Below are 8 crystals of four elements. For each, density, mean nearest-neighbour distance and formation energy were computed with MACE-MPA-0 in MACE.

| crystal | structure | density (g/cm³) | mean nearest-neighbour distance (Å) | formation energy (eV/atom) |
|---|---|---|---|---|
| Na8Ti3SnO12 | C2 | 3.77 | 2.11 | -2.36 |
| Gd3YCu2O8 | Amm2 | 7.47 | 2.13 | -2.79 |
| Sr2TiTaO6 | I4/m | 6.46 | 2.14 | -3.20 |
| LuYZr2O7 | Imma | 6.34 | 2.15 | -3.57 |
| Mn3Ni3SbP2 | P-6 | 7.52 | 2.35 | -0.36 |
| Sr2Zr2Se5O | Amm2 | 4.69 | 2.62 | -1.76 |
| Ta2Co3NiRu2 | C2/m | 12.57 | 2.64 | -0.21 |
| TaNb2CoRu8 | Cm | 11.59 | 2.71 | -0.14 |

At the top for mean nearest-neighbour distance stands TaNb2CoRu8, with 2.71 Å. At the bottom stands Na8Ti3SnO12, with 2.11 Å. Where the mean nearest-neighbour distance is larger, the formation energy is mostly higher too. Exceptions exist. Take LuYZr2O7: its mean nearest-neighbour distance, 2.15 Å, is larger than that of Na8Ti3SnO12, 2.11 Å. Yet its formation energy, -3.57 eV/atom, is lower than that of Na8Ti3SnO12, -2.36 eV/atom. In mean nearest-neighbour distance, Sr2Zr2Se5O and Ta2Co3NiRu2 are close, at 2.62 Å and 2.64 Å. In formation energy they are far apart, at -1.76 eV/atom and -0.21 eV/atom.